Consider 11 point defects in crystals that contain gallium. For each of them, gap between filled and empty levels and outward shift of the neighbours were calculated with PBEsol, using VASP, and the results are collected in the table.

```
crystal,crystal structure,defect,gap between filled and empty levels (eV),mean outward shift of neighbours (Å)
AlGaIn2P4,I-4,"In vacancy (site 1 of 2), cell of 31 atoms",0.000,0.04
GaIn3N4,P3m1,"N vacancy (site 4 of 4), cell of 31 atoms",0.000,-0.07
Al2Ga3InN6,Cm,"N vacancy (next to 2 Al and 2 Ga), cell of 35 atoms",0.000,-0.01
Al2GaAsP2,Imm2,"Ga-on-Al antisite, cell of 30 atoms",1.328,0.00
Al2GaIn2As5,R3m,"Al-on-In antisite (site 2 of 2), cell of 30 atoms",0.217,-0.13
Na2AlGaO4,Pc,"O vacancy (site 4 of 4), cell of 31 atoms",2.977,-0.25
Al4Ga2As5P,P3m1,"As-on-Ga antisite (site 1 of 2), cell of 36 atoms",0.269,0.13
Al4GaN5,R-3m,"Ga-on-Al antisite (site 2 of 2), cell of 40 atoms",2.639,0.03
Sc2AlGa2N5,R-3m,"Sc-on-Al antisite, cell of 40 atoms",0.898,0.07
Ga5Sb2AsP2,Cm,"Ga-on-Sb antisite (site 2 of 2), cell of 30 atoms",0.000,-0.16
GaSb,zinc blende,"Ga-on-Sb antisite, cell of 32 atoms",0.000,-0.19
```

The 4 crystals that contain indium have a mean gap between filled and empty levels of 0.054 eV. The others average 1.159 eV. Within this table, outward shift of the neighbours and gap between filled and empty levels show no clear relation.